**Results for crystals of space group P-43m that contain phosphorus: elastic constant C12 and transverse speed of sound**

For 15 crystals of space group P-43m that contain phosphorus, the elastic constant C12 and transverse speed of sound were calculated with PET-MAD-S 1.6 using UPET 0.3.1. The results are collected in the following table.

```
crystal,C12 (GPa),transverse speed of sound (km/s)
Al4P3N,75.93,4.94
In4SbP3,47.01,2.30
Al4PN3,125.65,5.83
Ga4Sb3P,39.67,2.48
In4AsP3,50.52,2.39
Zn3As2P4,54.28,2.20
Al4AsP3,56.05,4.08
InB3P4,90.71,4.49
Y4P2S3,35.71,1.97
Al4SbP3,50.13,3.71
Y4P2Se3,32.39,1.26
Cu4SnP4,78.27,1.95
GaB3P4,83.51,5.69
B4PN3,124.91,8.92
In4As3P,47.06,2.17
```

As a rule, the crystals whose elastic constant C12 is higher are also those whose transverse speed of sound is higher. The tendency is not without exceptions. Not every pair follows the trend, however. Cu4SnP4 has a higher elastic constant C12 than Ga4Sb3P, with 78.27 GPa compared with 39.67 GPa, but its transverse speed of sound of 1.95 km/s is lower than the 2.48 km/s of Ga4Sb3P.

For the 3 crystals that contain nitrogen, the transverse speed of sound averages 6.56 km/s. The corresponding figure for the other crystals is 2.89 km/s. No crystal in the table exceeds the transverse speed of sound of B4PN3, which is 8.92 km/s, and none falls below that of Y4P2Se3, which is 1.26 km/s. For Al4PN3 and B4PN3, the elastic constant C12 values of 125.65 GPa and 124.91 GPa are nearly equal, whereas the transverse speed of sound values of 5.83 km/s and 8.92 km/s are not.